For 13 point defects in crystals that contain phosphorus, the following table gives the defect formation energy and maximum shift of a host atom as calculated with r2SCAN in VASP 6.6.1.

<table>
<tr><th>crystal</th><th>crystal structure</th><th>defect</th><th>defect formation energy (eV)</th><th>max. shift of a host atom (Å)</th></tr>
<tr><td>In4AsPN2</td><td>I-42m</td><td>P-on-As antisite, cell of 32 atoms</td><td>−0.17</td><td>0.056</td></tr>
<tr><td>Nb2AsP</td><td>Cm</td><td>P vacancy (site 2 of 2), cell of 23 atoms</td><td>4.66</td><td>0.070</td></tr>
<tr><td>CsSbP2O8</td><td>P-3</td><td>O vacancy (4-fold site), cell of 35 atoms</td><td>4.12</td><td>0.117</td></tr>
<tr><td>Ga7Sb2As4P</td><td>R3m</td><td>As-on-Ga antisite (site 5 of 7), cell of 42 atoms</td><td>2.29</td><td>0.155</td></tr>
<tr><td>B2PN</td><td>R3m</td><td>B-on-P antisite, cell of 28 atoms</td><td>0.98</td><td>0.156</td></tr>
<tr><td>InP</td><td>rock salt</td><td>In-on-P antisite, cell of 32 atoms</td><td>0.25</td><td>0.191</td></tr>
<tr><td>Al2GaP3</td><td>P3m1</td><td>P vacancy (next to 3 Al and 1 Ga), cell of 23 atoms</td><td>4.40</td><td>0.425</td></tr>
<tr><td>AlIn4P5</td><td>R3m</td><td>P vacancy (site 1 of 5), cell of 29 atoms</td><td>2.84</td><td>0.478</td></tr>
<tr><td>In2AsP</td><td>Pm</td><td>As vacancy (site 1 of 3), cell of 23 atoms</td><td>2.79</td><td>0.549</td></tr>
<tr><td>Cd2AsP3</td><td>C2</td><td>P vacancy (next to 2 P), cell of 23 atoms</td><td>2.22</td><td>0.653</td></tr>
<tr><td>Ga2In3As2P3</td><td>R3m</td><td>As vacancy (next to 3 Ga and 1 In), cell of 29 atoms</td><td>3.54</td><td>0.686</td></tr>
<tr><td>NaPSe2</td><td>C2/m</td><td>Se vacancy (5-fold site), cell of 31 atoms</td><td>1.95</td><td>1.043</td></tr>
<tr><td>Al5SbAs2P2</td><td>Imm2</td><td>Sb interstitial, cell of 31 atoms</td><td>4.20</td><td>1.102</td></tr>
</table>

Sorting by defect formation energy leaves the maximum shift of a host atom scattered without a clear pattern. The maximum shift of a host atom ranges from 0.056 Å for the P-on-As antisite in In4AsPN2 up to 1.102 Å for the Sb interstitial in Al5SbAs2P2.

These are neutral defects. The energies listed are for atoms exchanged with the pure elements.